**Table of elastic constant C44, effective hole mass, elastic constant C12 and shear modulus for crystals that contain gallium**

Calculations with PBE+D3(BJ) in GPAW were carried out for 7 crystals that contain gallium, and the resulting elastic constant C44, effective hole mass, elastic constant C12 and shear modulus are collected in the table.

\begin{tabular}{lrrrr}
\hline
crystal & C44 (GPa) & hole mass (mₑ) & C12 (GPa) & shear modulus (GPa) \\
\hline
GaS (P6\_3/mmc) & 9.96 & 0.392 & 30 & 21.39 \\
Ga2SeS (P3m1) & 10.65 & 0.312 & 28 & 20.47 \\
GaSe (P6\_3mc) & 9.83 & 0.209 & 25 & 19.15 \\
GaInSe2 (P6\_3mc) & 9.19 & 0.144 & 22 & 16.55 \\
Ga2TeSe (P-6m2) & 9.71 & 0.140 & 21 & 17.79 \\
GaInTeSe (P3m1) & 10.19 & 0.120 & 18 & 15.93 \\
GaIn5Se5S (P3m1) & 11.11 & 0.119 & 22 & 16.27 \\
\hline
\end{tabular}

- A higher shear modulus mostly goes together with a larger effective hole mass in this table.
- Exceptions exist, such as Ga2TeSe compared with GaInSe2. The shear modulus of Ga2TeSe (17.79 GPa) is higher than that of GaInSe2 (16.55 GPa), but its effective hole mass (0.140 mₑ) is smaller than 0.144 mₑ.
- The largest effective hole mass in the table is found for GaS (0.392 mₑ), and the smallest effective hole mass for GaIn5Se5S (0.119 mₑ).
- Averaged over the 3 crystals that contain indium, the effective hole mass comes to 0.128 mₑ, while the other crystals give a mean of 0.263 mₑ.